Crystals that contain chlorine: mean nearest-neighbour distance, band gap and density

The following table contains calculated values of mean nearest-neighbour distance, band gap and density for 10 crystals that contain chlorine. The calculations were carried out in GPAW with PBE.

```
crystal              mean nearest-neighbour distance (Å)  band gap (eV)  density (g/cm³)
K3BrCl2 (P-6m2)                                   3.2202           4.34              2.2
Rb4Br3Cl (Pm-3m)                                  3.4719           4.32              3.1
Rb2BrCl (P4/mmm)                                  3.5303           4.08              3.5
AlTlCl4 (I4/mcm)                                  2.5374           3.60              3.8
Na2CuBr2Cl (P3m1)                                 2.7815           1.37              3.6
AgCl (zinc blende)                                2.6226           1.29              4.3
Hf2SeSCl4 (P4/mmm)                                2.4983           0.92              4.0
Ag2BrCl (Fd-3m)                                   2.8461           0.75              5.9
CuCl (rock salt)                                  2.5738           0.24              4.8
Sr2Zr2As3Cl3 (Amm2)                               2.7612           0.00              4.2
```

For K3BrCl2, the band gap is largest in the table, at 4.34 eV. For Sr2Zr2As3Cl3, it is smallest, at 0.00 eV. A higher density mostly goes with a smaller band gap in this table, but not in every case. Not all crystals follow the trend, as Ag2BrCl and Sr2Zr2As3Cl3 show. The density is higher for Ag2BrCl (5.9 g/cm³ versus 4.2 g/cm³), but the band gap of Ag2BrCl, 0.75 eV, is larger than that of Sr2Zr2As3Cl3, 0.00 eV. The 5 crystals that contain bromine have a mean band gap of 2.97 eV. For the others, a mean of 1.21 eV is found. Band gaps calculated with PBE are usually smaller than measured ones. It should be kept in mind that slightly too large volumes, and hence slightly too low densities, are usually obtained with PBE.